**Maximum atomic spin moment and maximum gap near the Fermi level of point defects in crystals that contain aluminium, calculated values**

The table below gives the maximum atomic spin moment and maximum gap near the Fermi level of 11 point defects in crystals that contain aluminium, as calculated with PBEsol in SIESTA 5.4.2. Structural relaxation preceded these calculations and was carried out with r2SCAN.

```
crystal	crystal structure	defect	max. spin moment of an atom (μB)	max. gap near the Fermi level (eV)
Sc2AlGaO6	R3	Zn-doped, cell of 40 atoms	0.120	4.033
Al2SiO5	Pnma	Zn-doped, cell of 32 atoms	0.162	4.713
LuScAl2O6	P-3m1	F-doped, cell of 30 atoms	0.219	3.761
CaTaAlO5	C2/c	Hg-doped, cell of 32 atoms	0.240	3.040
Al2O3	R3m	Al vacancy (5-fold site), cell of 34 atoms	0.486	3.858
ScAlInN3	P3m1	N interstitial, cell of 49 atoms	0.510	0.267
AlGaO3	R32	Al vacancy, cell of 39 atoms	0.514	3.662
LaAlO3	R-3c	7.14% Ru	0.697	1.922
Sc3Al3WO12	R3	O interstitial, cell of 39 atoms	0.743	2.589
Al2Ga2SiO8	Cm	12.5% N	0.796	1.583
TaAlO4	Pbcn	Ta vacancy, cell of 47 atoms	1.051	2.038
```

Of the crystals in the table, the Ta vacancy in TaAlO4 has the largest maximum atomic spin moment, at 1.051 μB, and Zn-doped Sc2AlGaO6 the smallest, at 0.120 μB. A tendency is apparent: the maximum gap near the Fermi level is mostly smaller in those crystals where the maximum atomic spin moment is larger.

The tendency does not hold for the O interstitial in Sc3Al3WO12 and the N interstitial in ScAlInN3. With a maximum atomic spin moment of 0.743 μB, the O interstitial in Sc3Al3WO12 lies above the N interstitial in ScAlInN3 at 0.510 μB, yet the maximum gap near the Fermi level of the O interstitial in Sc3Al3WO12 is larger, with 2.589 eV against 0.267 eV. A similar maximum atomic spin moment, 0.510 μB for the N interstitial in ScAlInN3 and 0.514 μB for the Al vacancy in AlGaO3, is accompanied here by a distinct difference in maximum gap near the Fermi level, 0.267 eV as compared with 3.662 eV.